Listed below are 6 films with (110) faces together with their density of states near the Fermi level and maximum atomic spin moment, as calculated in the unnamed code at the r2SCAN level. Note for reference: the atomic positions and cells were relaxed with LDA before these calculations were run.

| crystal | crystal structure | film | DOS within 0.2 eV of the Fermi level (states/eV per atom) | max. spin moment of an atom (μB) |
|---|---|---|---|---|
| MnZnS2(110) | – | 7 Å, Mn at the surface | 0.12 | 4.22 |
| Mg2MnZn3S6(110) | – | 7 Å, Mg at the surface | 0.05 | 4.21 |
| Fe3CoB2(110) | Fmm2 | 5.3 Å | 0.49 | 2.75 |
| MnZn3Sn2S6(110) | – | 7 Å, Sn at the surface | 0.10 | 4.08 |
| Co2Ni2Pd(110) | I4mm | 7.1 Å | 0.87 | 2.16 |
| MnRhP4(110) | P2/m | 9.7 Å | 0.34 | 1.40 |

The density of states near the Fermi level and the maximum atomic spin moment tend to move in opposite directions: a higher density of states near the Fermi level mostly goes with a smaller maximum atomic spin moment. One case running against this is MnZnS2(110), whose density of states near the Fermi level (0.12 states/eV per atom) exceeds that of Mg2MnZn3S6(110) (0.05 states/eV per atom) while its maximum atomic spin moment (4.22 μB) is larger than that of Mg2MnZn3S6(110) (4.21 μB).